**Films that contain bismuth and their calculated work function and surface energy**

Calculations with GPAW at the PBEsol level supply the work function and surface energy of the 10 films that contain bismuth assembled in the table.

| crystal | crystal structure | film | work function (eV) | surface energy (J/m²) |
|---|---|---|---|---|
| Zr2GaBi(010) | Amm2 | 5.9 Å | 3.874 | 1.7 |
| Ba2Bi3(010) | Immm | 7.8 Å | 3.897 | 0.5 |
| Ga2AuBi3(11-20) | P6/mmm | 8.2 Å | 3.985 | 0.4 |
| InAgBi(010) | Imm2 | 8.4 Å | 4.057 | 0.3 |
| InNi2Bi(100) | Pmn2_1 | 8.0 Å | 4.277 | 1.0 |
| GaInBi2(001) | P-4m2 | 19.1 Å | 4.351 | 0.3 |
| IrBi2(010) | P2_1/c | 10.2 Å | 4.363 | 0.9 |
| Cu2SnBi(11-20) | P-6m2 | 8.5 Å | 4.489 | 0.8 |
| BiSbTe4(010) | C2/m | 6.9 Å | 4.688 | 0.4 |
| PtBi(10-10) | NiAs type | 3.8 Å | 4.745 | 0.7 |

Zr2GaBi(010) has the smallest work function in the table, 3.874 eV, whereas that of PtBi(10-10), 4.745 eV, is the largest. No consistent connection between the work function and the surface energy emerges from these data.